Computed density, elastic constant C44 and elastic constant C12 in crystals of space group P3m1 that contain copper

For 9 crystals of space group P3m1 that contain copper I calculated the density, elastic constant C44 and elastic constant C12 with MACE-MPA-0, using MACE 0.3.16, and the following table sets out the results.

| crystal | density (g/cm³) | C44 (GPa) | C12 (GPa) |
|---|---|---|---|
| CuIr | 15.767 | 72 | 187 |
| CoCu3Pt2 | 13.213 | 57 | 138 |
| Cu2PtRh | 12.861 | 46 | 155 |
| CoNiCu3Pt | 11.154 | 51 | 130 |
| CoCuAg | 9.216 | 35 | 113 |
| CuPdSn2 | 8.417 | 37 | 80 |
| AlNiCu2 | 7.162 | 56 | 109 |
| Zn2Cd3CuO6 | 6.008 | 14 | 86 |
| MgCu5O6 | 5.180 | 18 | 134 |

Of the crystals in the table, CuIr has the highest elastic constant C44 (72 GPa) and Zn2Cd3CuO6 the lowest (14 GPa). Broadly, I see elastic constant C44 and density rising and falling together here, in the sense that a higher elastic constant C44 tends to come with a higher density. Compare AlNiCu2 and Cu2PtRh. The elastic constant C44 is 56 GPa for AlNiCu2 and 46 GPa for Cu2PtRh, the density 7.162 g/cm³ and 12.861 g/cm³. Here the crystal with the higher elastic constant C44 has the lower density, contrary to the trend.